### Computed band gap, effective hole mass and effective electron mass for crystals of three elements

I've put the band gap, effective hole mass and effective electron mass of 9 crystals of three elements into the table below. The figures come from PBE calculations run in ABINIT.

```
crystal      structure  band gap (eV)  hole mass (mₑ)  electron mass (mₑ)
LiTaO3             R-3           4.46           1.836                 3.0
TaAlO4            Cmmm           1.97           1.722                 0.9
ScTaO4          P2_1/c           3.71           1.410                 1.4
AuSbS2            C2/c           1.35           1.317                 0.6
ZrCoP     half-Heusler           1.29           1.244                 2.6
ScInN2             R3m           1.24           0.929                 0.2
Al5AgSe8         F-43m           0.35           0.736                 0.1
Na3Li3P2          P3m1           1.08           0.478                 0.2
SiSnC2             R3m           0.98           0.391                 0.3
```

There is a general tendency for the effective hole mass to be larger where the band gap is larger. There are exceptions, such as ScTaO4 compared with TaAlO4. The band gap is larger for ScTaO4, at 3.71 eV rather than 1.97 eV, and yet the effective hole mass is smaller, at 1.410 mₑ rather than 1.722 mₑ.